**Films that contain germanium: mean nearest-neighbour distance, ionisation energy, electron affinity and surface energy**

The table lists the mean nearest-neighbour distance, ionisation energy, electron affinity and surface energy of 7 films that contain germanium, calculated with PBE in CP2K.

| crystal | crystal structure | film | mean nearest-neighbour distance (Å) | ionisation energy (eV) | electron affinity (eV) | surface energy (J/m²) |
|---|---|---|---|---|---|---|
| GeSnO4(100) | Cmmm | 6.5 Å | 1.92 | 8.29 | 7.4 | 0.796 |
| GeO2(001) | P4_2/mnm | 8.7 Å | 1.85 | 7.16 | 6.9 | 1.876 |
| Si2GeN4(010) | P2_1/m | 4.4 Å | 1.71 | 6.03 | 5.5 | 2.488 |
| Si4GeC(110) | P-1 | 13.8 Å | 2.02 | 4.77 | 4.7 | 1.871 |
| Si3Ge2C(11-20) | P3m1 | 3.6 Å | 2.09 | 4.74 | 4.2 | 0.463 |
| Si2GeC(11-20) | P3m1 | 6.9 Å | 2.00 | 4.22 | 4.1 | 0.274 |
| ZrGeO4(001) | I4_1/a | 7.9 Å | 1.86 | 7.48 | 3.9 | 0.872 |

In most cases, a crystal with a larger mean nearest-neighbour distance has a lower surface energy. The tendency does not hold for Si4GeC(110) and GeSnO4(100): Si4GeC(110) has the larger mean nearest-neighbour distance, 2.02 Å against 1.92 Å, but a higher surface energy, 1.871 J/m² against 0.796 J/m². For the surface energy, the extremes are Si2GeN4(010) at 2.488 J/m² and Si2GeC(11-20) at 0.274 J/m². Although GeO2(001) and ZrGeO4(001) match closely in mean nearest-neighbour distance, at 1.85 Å and 1.86 Å, their surface energy is clearly different, 1.876 J/m² against 0.872 J/m².